### Maximum zone-centre phonon frequency without LO shift and elastic constant C11 of crystals of space group R-3m that contain niobium

For this exercise I calculated the maximum zone-centre phonon frequency without LO shift and elastic constant C11 of 14 crystals of space group R-3m that contain niobium with PET-OMat-S, running UPET, and collected the results in the table below. Only the mean atomic mass is not a calculated result here. The formula determines it.

```
crystal     max. phonon at Γ, no LO shift (cm⁻¹)  mean atomic mass (u)  C11 (GPa)
HfNbSi2                                    364.8                    82     189.30
Ta2Nb2WGe5                                 247.7                   109     195.56
Nb3Al4C6                                   784.6                    35     380.10
Ta2Nb3                                     184.8                   128     196.86
TiNbAl2                                    317.2                    49     157.50
HfTa2Nb2N5                                 525.8                    80     384.36
Ta2Nb2WB5                                  696.5                    79     449.11
NbMo                                       205.9                    94     259.46
LuNbC2                                     657.1                    73     406.91
ZrNb6N7                                    526.3                    53     373.74
HfNb4C5                                    636.4                    61     476.37
TaNb                                       197.6                   137     150.14
Zr2Nb2WC5                                  640.1                    61     467.96
TaNbC2                                     654.1                    74     517.32
```

No crystal in the table has an elastic constant C11 above that of TaNbC2 (517.32 GPa) or below that of TaNb (150.14 GPa). Crystals with a higher maximum zone-centre phonon frequency without LO shift mostly have a higher elastic constant C11 as well. There are exceptions, such as Nb3Al4C6 and HfNb4C5: Nb3Al4C6 has the higher maximum zone-centre phonon frequency without LO shift (784.6 cm⁻¹ against 636.4 cm⁻¹), yet its elastic constant C11 is lower (380.10 GPa against 476.37 GPa). If I take only the 5 crystals that contain carbon, the mean elastic constant C11 is 449.73 GPa. Without them it is 261.78 GPa.